**Crystals of space group Pm-3 that contain antimony: formation energy, lattice parameter a and density**

The formation energy, lattice parameter a and density of 7 crystals of space group Pm-3 that contain antimony were calculated with PBE, using VASP 6.6.1, and are given in the table. The mean atomic mass column comes from the formula, not from the calculations.

```
crystal  formation energy (eV/atom)  a (Å)  mean atomic mass (u)  density (g/cm³)
Ta6AuSb                      −0.024   5.27                   176            15.90
GaMo6Sb                      −0.031   5.04                    96             9.93
V6AlSb                       −0.168   4.88                    57             6.50
V6SnSb                       −0.147   4.95                    68             7.49
Nb6GaSb                      −0.218   5.24                    94             8.64
Ta6SnSb                      −0.063   5.31                   166            14.70
Nb6BiSb                      −0.134   5.33                   111             9.74
```

The density of Ta6AuSb, 15.90 g/cm³, is the highest in the table. That of V6AlSb, 6.50 g/cm³, is the lowest. A higher mean atomic mass generally goes with a higher density here, though not in every case.

Nb6BiSb and GaMo6Sb go against this: Nb6BiSb has the higher mean atomic mass (111 u against 96 u) but the lower density (9.74 g/cm³ against 9.93 g/cm³). Density is the mean atomic mass divided by the volume per atom. With mass in u and volume in Å³, multiplying by 1.6605 gives g/cm³.

Volumes from PBE are usually slightly too large, which makes densities slightly too low.